The following table gives the band gap, formation energy and volume per atom of 8 crystals of space group C2 that contain selenium. The values are results of WC calculations carried out in SIESTA 5.4.2. The mean atomic mass is not a calculated result. It follows directly from the chemical formula.

```
crystal      band gap (eV)  formation energy (eV/atom)  volume per atom (Å³)  mean atomic mass (u)
GeSn3Se8             0.894                      -0.258                30.110                  88.4
Ge3SnSe8             1.050                      -0.229                28.566                  80.7
BiSbSe3              0.254                      -0.256                26.726                 113.5
Ti3Se2O4             1.379                      -2.288                24.412                  40.6
In2Cu2Se3S           0.000                      -0.405                23.799                  78.2
Ge3Se2O4             0.656                      -0.939                19.331                  48.9
TaNb3Ge2Se2          0.000                      -0.481                17.613                  95.4
Ta3NbGe2Se2          0.000                      -0.384                17.528                 117.4
```

On the whole, the band gap is larger where the volume per atom is larger. An exception is GeSn3Se8: its volume per atom is larger than that of Ti3Se2O4 (30.110 Å³ against 24.412 Å³), yet its band gap is smaller (0.894 eV against 1.379 eV). The band gaps from WC are usually lower than measured values.